This section turns to 8 crystals that contain tellurium, whose isotopically pure lattice thermal conductivity at 300 K and mean nearest-neighbour distance were computed with PET-OMAD-S+D3(BJ) as implemented in UPET and are listed in the table that follows. Unlike the other columns, the mean atomic mass is not calculated but simply follows from the formula of each crystal.

```
crystal             mean atomic mass (u)  lattice thermal conductivity at 300 K, single isotopes (W/(m K))  mean nearest-neighbour distance (Å)
Be4Te3Se (P-43m)                      62                                                                83                                2.302
ZnTe (zinc blende)                    96                                                                22                                2.597
CdTe (zinc blende)                   120                                                                 6                                2.777
MgCdTe2 (P-4m2)                       98                                                                 4                                2.756
MgZnTe2 (P6_3mc)                      86                                                                 6                                2.638
ZnTe (wurtzite)                       96                                                                18                                2.596
Na3TeF (Pm-3m)                        43                                                                 2                                2.475
Be4TeSe3 (P-43m)                      50                                                                96                                2.237
```

On the whole, crystals with a larger mean nearest-neighbour distance also tend to have a higher mean atomic mass, although the tendency is not without exceptions. An exception can be seen in MgZnTe2 compared with ZnTe (wurtzite), since MgZnTe2 has a larger mean nearest-neighbour distance (2.638 Å as opposed to 2.596 Å) but a lower mean atomic mass (86 u as opposed to 96 u). The largest mean nearest-neighbour distance in the table is found for CdTe, namely 2.777 Å, and the smallest for Be4TeSe3, namely 2.237 Å.